Each row holds one of 7 silicon vacancies. The columns give density of states near the Fermi level, defect formation energy, outward shift of the neighbours and maximum shift of a host atom. The values come from calculations with PBE in the unnamed code.

| crystal | crystal structure | defect | DOS within 0.4 eV of the Fermi level (states/eV per atom) | defect formation energy (eV) | mean outward shift of neighbours (Å) | max. shift of a host atom (Å) |
|---|---|---|---|---|---|---|
| W3MoSi8 | Cmmm | Si vacancy (next to 3 Mo, 5 Si and 2 W), cell of 35 atoms | 0.299 | 2.53 | -0.026 | 0.163 |
| CoSi2 | fluorite | Si vacancy, cell of 47 atoms | 0.438 | 2.23 | -0.123 | 0.123 |
| BaSi2 | CdI2 type | Si vacancy, cell of 53 atoms | 0.365 | 0.82 | -0.208 | 0.307 |
| ZrCo2Si2 | Fmmm | Si vacancy, −1% biaxial strain in the (110) plane, cell of 24 atoms | 0.727 | 3.37 | -0.149 | 0.216 |
| Si3Ge2C | Cm | Si vacancy (site 3 of 6), cell of 35 atoms | 0.171 | 1.26 | -0.369 | 0.509 |
| GdScSi2 | Amm2 | Si vacancy (site 1 of 2), cell of 27 atoms | 0.709 | 2.27 | -0.036 | 0.161 |
| CoNi3Si8 | R-3m | Si vacancy (site 2 of 4), cell of 35 atoms | 0.251 | 0.99 | 0.051 | 0.082 |

The outward shift of the neighbours and the maximum shift of a host atom tend to move in opposite directions in this table. Compare the Si vacancy in W3MoSi8 with the Si vacancy in CoSi2. The outward shift of the neighbours of the Si vacancy in W3MoSi8 is larger: -0.026 Å against -0.123 Å. The maximum shift of a host atom of the Si vacancy in W3MoSi8 is larger: 0.163 Å against 0.123 Å. The 3 crystals that contain cobalt have a mean maximum shift of a host atom of 0.140 Å. For the others the mean is 0.285 Å. Of the crystals in the table, the Si vacancy in Si3Ge2C has the largest maximum shift of a host atom, at 0.509 Å. The smallest maximum shift of a host atom belongs to the Si vacancy in CoNi3Si8, at 0.082 Å. The defects are neutral. Their energies refer to atoms exchanged with the pure elements.